### Change in volume per atom and distance to the site's neighbours of sulfur-doped crystals that contain nitrogen from calculation

We calculate the change in volume per atom and distance to the site's neighbours of 14 sulfur-doped crystals that contain nitrogen with PET-OMat-S+D3(BJ), using UPET 0.3.1, and collect the results in the table below.

```
crystal     crystal structure                     defect  change in volume (%)  mean distance to neighbours (Å)
GaAl3N4                 Pm-3m  S-doped, cell of 32 atoms                 4.911                             2.24
TaNO                   P2_1/c  S-doped, cell of 24 atoms                 4.452                             2.35
Si5GeN8                  R-3m  S-doped, cell of 28 atoms                 4.347                             2.14
Si3N4                  P6_3/m  S-doped, cell of 28 atoms                 4.195                             2.12
SiGe5N8                    Pm  S-doped, cell of 28 atoms                 3.997                             2.23
Hf3N4                   I-43d  S-doped, cell of 28 atoms                 3.730                             2.52
Al2PN                    P3m1  S-doped, cell of 36 atoms                 3.611                             2.40
Si3Ge3N8                   Pm  S-doped, cell of 28 atoms                 3.584                             2.16
Mg3N2                P6_3/mmc  S-doped, cell of 70 atoms                 2.288                             2.32
Al2GaIn3N6                 Cm  S-doped, cell of 48 atoms                 2.138                             2.36
Si2N2O                 Cmc2_1  S-doped, cell of 40 atoms                 1.679                             2.15
BeSiN2                 Pna2_1  S-doped, cell of 64 atoms                 1.611                             2.05
AgNO2                    Imm2  S-doped, cell of 32 atoms                 0.317                             1.52
Ti2BrN2Cl                Pmm2  S-doped, cell of 24 atoms                -0.770                             2.34
```

In this table the change in volume per atom does not follow the distance to the site's neighbours in any clear way. The mean distance to the site's neighbours is 2.01 Å for the 3 crystals that contain oxygen and 2.26 Å for the rest. The distance to the site's neighbours is largest for S-doped Hf3N4, at 2.52 Å, and smallest for S-doped AgNO2, at 1.52 Å.